This entry recorded the minimum direct gap, electron affinity and ionisation energy of 12 films with (010) faces. All values were calculated at the r2SCAN+rVV10 level with VASP. Structural relaxation had been carried out earlier with a different method, PBE.

| crystal | crystal structure | film | minimum direct gap (eV) | electron affinity (eV) | ionisation energy (eV) |
|---|---|---|---|---|---|
| BaAg2SnSe4(010) | I222 | 7.7 Å | 1.8 | 4.090 | 5.884 |
| SnSiO4(010) | Cmmm | 9.8 Å | 1.7 | 5.678 | 7.332 |
| GeSnO4(010) | Cmmm | 10.0 Å | 1.3 | 6.335 | 7.531 |
| AlGa2Sb2As(010) | Imm2 | 8.6 Å | 1.0 | 3.967 | 4.918 |
| In3SbP2(010) | Imm2 | 13.1 Å | 0.6 | 4.173 | 4.821 |
| Ga3SbAs2(010) | Imm2 | 18.8 Å | 0.6 | 4.186 | 4.814 |
| Ga3SbP2(010) | Imm2 | 18.2 Å | 0.9 | 4.081 | 4.763 |
| LiPbIO(010) | C2/m | 6.1 Å | 3.2 | 2.696 | 5.896 |
| Ba2PdO3(010) | Immm | 8.3 Å | 0.6 | 2.732 | 3.222 |
| Zn4SeS3(010) | Cm | 3.9 Å | 3.1 | 3.173 | 6.318 |
| LiInSe2(010) | Pna2_1 | 4.3 Å | 2.6 | 3.853 | 6.432 |
| AlIn3P4(010) | Cm | 10.3 Å | 1.7 | 4.186 | 5.588 |

Crystals with a higher ionisation energy tended to have a larger minimum direct gap as well. Not every crystal followed this tendency. GeSnO4(010), with an ionisation energy of 7.531 eV, had a higher ionisation energy than LiPbIO(010) (5.896 eV), yet its minimum direct gap of 1.3 eV was smaller than the 3.2 eV of LiPbIO(010). SnSiO4(010) and Zn4SeS3(010) likewise did not follow the tendency: with 7.332 eV against 6.318 eV, SnSiO4(010) had the higher ionisation energy, while its minimum direct gap was smaller, at 1.7 eV against 3.1 eV for Zn4SeS3(010). For BaAg2SnSe4(010) the ionisation energy came to 5.884 eV and for LiPbIO(010) to 5.896 eV, almost the same, yet the minimum direct gap was 1.8 eV for BaAg2SnSe4(010) and 3.2 eV for LiPbIO(010). The highest ionisation energy was calculated for GeSnO4(010), at 7.531 eV, and the lowest ionisation energy for Ba2PdO3(010), at 3.222 eV. For the 3 crystals that contain tin, the mean ionisation energy came to 6.916 eV. The remaining crystals averaged 5.197 eV.